For 8 crystals of space group Cmcm that contain oxygen, the lattice parameter a and lattice parameter b were calculated with PBE+U. The calculations were done in SIESTA. The table shows the results.

| crystal | a (Å) | b (Å) |
|---|---|---|
| TaNbO5 | 7.48 | 9.6011 |
| TaVO5 | 7.07 | 9.0331 |
| CdSeO4 | 5.71 | 8.2804 |
| CuSeO4 | 5.64 | 8.0276 |
| MgSeO4 | 5.55 | 8.2959 |
| TiSiO4 | 5.38 | 7.9772 |
| MnSO4 | 5.31 | 8.0572 |
| FeSO4 | 5.31 | 8.0335 |

- Among these crystals, the lattice parameter b is largest for TaNbO5, with 9.6011 Å. It is smallest for TiSiO4, with 7.9772 Å.
- The lattice parameter a and the lattice parameter b seem to rise together. There may be exceptions to this.
- The trend does not hold for CuSeO4 and MnSO4. CuSeO4 has a lattice parameter a of 5.64 Å, while MnSO4 has 5.31 Å. However, CuSeO4 has a lattice parameter b of 8.0276 Å, which is smaller than the 8.0572 Å of MnSO4.